# A computational survey of densities in crystals of the CsCl type

For 13 crystals of the CsCl type, the densities were determined by calculation. The method was PBEsol and the code was the unnamed code. The mean atomic mass listed in the table is obtained from the composition alone and not from the calculations.

```
crystal  density (g/cm³)  mean atomic mass (u)
HfN                 14.7                  96.2
KI                   3.6                  83.0
SrHg                 8.0                 144.1
RbBr                 4.1                  82.7
TlAs                 9.9                 139.7
TiFe                 6.9                  51.9
TaRu                15.1                 141.0
NaCl                 2.4                  29.2
ZnCd                 8.2                  88.9
CsAu                 7.6                 164.9
SiPb                 8.5                 117.6
TiNi                 6.8                  53.3
SiC                  3.7                  20.0
```

The density is highest for TaRu, at 15.1 g/cm³, and lowest for NaCl, at 2.4 g/cm³. In broad terms, the mean atomic mass tends to be higher where the density is higher.

One exception is HfN relative to CsAu. The density is 14.7 g/cm³ for HfN and 7.6 g/cm³ for CsAu, but the mean atomic mass of HfN, 96.2 u, is lower than the 164.9 u of CsAu. The atoms of CsAu take up more room than those of HfN (36.1 Å³ against 10.9 Å³ per atom), and this accounts for its lower density in spite of their greater mass.